Results for crystals of space group Cm: band gaps

This section reports band gaps of 9 crystals of space group Cm, computed with rSCAN in GPAW. The calculations were performed on structures previously relaxed with PBEsol. The mean atomic mass is not a calculated quantity. It follows directly from the chemical formula.

| crystal | mean atomic mass (u) | band gap (eV) |
|---|---|---|
| Ge4As2IBr | 81 | 0.0 |
| In4SbAs2P | 95 | 0.0 |
| Ga4SbAs2P | 73 | 0.4 |
| RbGeI2Br | 98 | 0.4 |
| Ga4SbAsP2 | 67 | 0.5 |
| Si3Ge2 | 46 | 0.7 |
| In6AsP5 | 77 | 0.9 |
| Al4SbAs2P | 51 | 1.2 |
| YAl4GaN6 | 29 | 3.3 |

- A higher mean atomic mass mostly goes with a smaller band gap in this set.
- RbGeI2Br and Ge4As2IBr do not follow this tendency. RbGeI2Br has the higher mean atomic mass (98 u against 81 u), but its band gap (0.4 eV) is larger than that of Ge4As2IBr (0.0 eV).
- The mean band gap is 0.5 eV over the 6 crystals that contain arsenic and 1.5 eV over all other entries.